The values in the table are the elastic constant C11 and Young's modulus of 14 crystals that contain yttrium, each calculated with SevenNet-l3i5 in SevenNet.

```
crystal            C11 (GPa)  Young's modulus (GPa)
YNbSi2O8 (I-4)         352.1                    203
Y2Sc3N5 (R-3m)         332.7                    290
Y2Sc3AlN6 (P3m1)       314.3                    264
Y2Sc2AlN5 (R3m)        302.1                    248
Y2ScAlO6 (R-3)         301.9                    176
YScInN3 (I4mm)         289.7                    228
YN (rock salt)         285.4                    259
LuY2ScO6 (R3)          253.7                    168
YAs (rock salt)        161.5                    102
YCd4BiO4 (P4/mmm)      110.5                     49
Y4As2S3 (P-6m2)        102.7                     62
YCu (CsCl type)        102.4                     64
La3YO (Pm-3m)           80.3                     42
Y6O (P-31m)             60.0                     22
```

The Young's modulus and the elastic constant C11 tended to go up together in this table. A counterexample came from YN and YNbSi2O8: with 259 GPa the Young's modulus of YN was higher than the 203 GPa of YNbSi2O8, but its elastic constant C11 of 285.4 GPa was lower than 352.1 GPa. YCu and YCd4BiO4 likewise went against the trend. With 64 GPa, YCu had a higher Young's modulus than YCd4BiO4 with 49 GPa, while the elastic constant C11 of YCu, 102.4 GPa, was lower than that of YCd4BiO4, 110.5 GPa.